Below are formation energy and density of states near the Fermi level for 9 crystals that contain nitrogen. Every value is a calculated result. The calculations used LDA and were run in SIESTA 5.4.2.

| crystal | structure | formation energy (eV/atom) | DOS within 0.2 eV of the Fermi level (states/eV per atom) |
|---|---|---|---|
| HfW2N | Cmmm | -0.64 | 0.7 |
| WN | WC type | -0.73 | 0.5 |
| Ti2Ta2CN3 | Cm | -1.58 | 0.5 |
| Ti4MoC2N3 | R3m | -1.63 | 0.4 |
| TaVN2 | P3m1 | -1.34 | 0.4 |
| ZrHf2Ti2N5 | Imm2 | -2.39 | 0.4 |
| ZrHf3N4 | C2/m | -2.42 | 0.3 |
| Zn3Tl2TeN2 | P6/mmm | 0.06 | 0.1 |
| CdAgN | P-6m2 | 0.38 | 0.1 |

The formation energy does not follow the density of states near the Fermi level in any clear way here. The mean formation energy is -1.87 eV/atom for the 3 crystals that contain titanium and -0.78 eV/atom for all others. The highest formation energy in the table is that of CdAgN, 0.38 eV/atom. The lowest is that of ZrHf3N4, -2.42 eV/atom.